### Minimum direct gap, effective electron mass and mean nearest-neighbour distance of crystals that contain selenium

The table below lists minimum direct gap, effective electron mass and mean nearest-neighbour distance for 10 crystals that contain selenium. All values were calculated with rev-vdW-DF2 in VASP.

```
crystal	structure	minimum direct gap (eV)	electron mass (mₑ)	mean nearest-neighbour distance (Å)
Sn2H2Se	C2/m	1.0	0.29	2.1346
Ga2InSe3	Cm	0.4	0.07	2.5253
MoSe2	P6_3/mmc	1.4	0.56	2.5396
Ge6Sn2Se5S3	Pm	0.8	0.26	2.5488
WMo3Te2Se6	P3m1	1.0	0.56	2.5765
AlIn7Se8	Cm	0.4	0.08	2.6256
SnSeS	P6_3mc	0.8	0.31	2.6568
GeSn3Se4	Pm	0.8	0.20	2.7173
ScSb3Te2Se4	Cm	0.8	0.21	2.8288
Pb2TeSe	Pmn2_1	0.5	0.14	3.0897
```

Crystals with a larger effective electron mass mostly have a larger minimum direct gap as well. It is a tendency, not a strict rule. SnSeS and Sn2H2Se go against this. SnSeS has the larger effective electron mass, 0.31 mₑ against 0.29 mₑ. Yet its minimum direct gap is smaller, 0.8 eV against 1.0 eV.